### Calculated surface energy and mean nearest-neighbour distance: films with (100) faces

The surface energy and mean nearest-neighbour distance in the following table are calculated values. They were obtained with PET-MAD-S 1.6 in UPET for 14 films with (100) faces.

| crystal | crystal structure | film | surface energy (J/m²) | mean nearest-neighbour distance (Å) |
|---|---|---|---|---|
| Nb2W2Mo(100) | C2/m | 6.5 Å | 2.9 | 2.6333 |
| TiSi(100) | Cmmm | 3.6 Å | 1.7 | 2.6021 |
| OsB2(100) | Pmmn | 4.3 Å | 2.8 | 1.8674 |
| KGaF4(100) | I-4m2 | 11.2 Å | 0.1 | 1.9403 |
| Cd2SeS(100) | Pmn2_1 | 6.3 Å | 0.4 | 2.5146 |
| Ag2GeS3(100) | Cmc2_1 | 5.8 Å | 0.2 | 2.2875 |
| ZrTiSi2(100) | Pmn2_1 | 7.5 Å | 2.0 | 2.5017 |
| Hf3Ti2N5(100) | C2/m | 13.6 Å | 2.8 | 2.1210 |
| IrW(100) | Pmma | 13.3 Å | 2.9 | 2.6719 |
| AlGa(100) | Cmmm | 10.1 Å | 0.7 | 2.8094 |
| ZrTiN(100) | Cmmm | 6.9 Å | 2.2 | 2.1186 |
| TiAl2(100) | Cmmm | 5.9 Å | 1.9 | 2.7379 |
| Sc5AlN6(100) | C2/m | 19.9 Å | 1.3 | 2.1597 |
| Al6CuRu2(100) | C2/m | 8.4 Å | 1.6 | 2.5596 |

The mean nearest-neighbour distance and the surface energy vary here without any evident relation to each other. With 2.8094 Å, the mean nearest-neighbour distance of AlGa(100) is the largest in this table. The mean nearest-neighbour distance of OsB2(100), 1.8674 Å, is the smallest.